### Minimum direct gap and mean nearest-neighbour distance of selected crystals of three elements

Calculated values of minimum direct gap and mean nearest-neighbour distance are tabulated for 13 crystals of three elements. The method is rVV10 and the program VASP 6.6.1. The mean atomic mass is not a calculated result. It follows from the formula.

```
crystal	structure	minimum direct gap (eV)	mean atomic mass (u)	mean nearest-neighbour distance (Å)
WMoTe4	P-3m1	0.8	132	2.7721
Mo4Te7Se	P3m1	0.5	113	2.7400
NbRuSb	half-Heusler	1.4	105	2.7089
WMoS4	P-3m1	1.4	68	2.4394
CdSnO2	Cmc2_1	1.2	66	2.1662
MoAsF	R3m	1.3	63	2.3403
PbTiO3	P4mm	2.6	61	2.0167
ZrHfO4	Pc	4.2	56	2.0811
HfTiS6	Pm	0.7	52	2.3157
AlB5As6	P-62m	0.6	44	2.0126
SnSO4	Pnma	3.8	36	1.6477
CrMoO6	Pm	1.4	30	1.7220
GaAl3N4	P-43m	3.2	26	1.9204
```

Of all the entries, WMoTe4 has the largest mean nearest-neighbour distance, at 2.7721 Å. The smallest is that of SnSO4, at 1.6477 Å. The mean atomic mass and the mean nearest-neighbour distance tend to rise together. Compare PbTiO3 with HfTiS6: the mean atomic mass is 61 u and 52 u respectively, so PbTiO3 has the higher mean atomic mass, yet its mean nearest-neighbour distance is smaller (2.0167 Å against 2.3157 Å). Likewise, SnSO4 and GaAl3N4 do not follow the pattern. SnSO4 has the higher mean atomic mass, 36 u against 26 u. Its mean nearest-neighbour distance, however, is smaller than the one obtained for GaAl3N4: 1.6477 Å compared with 1.9204 Å.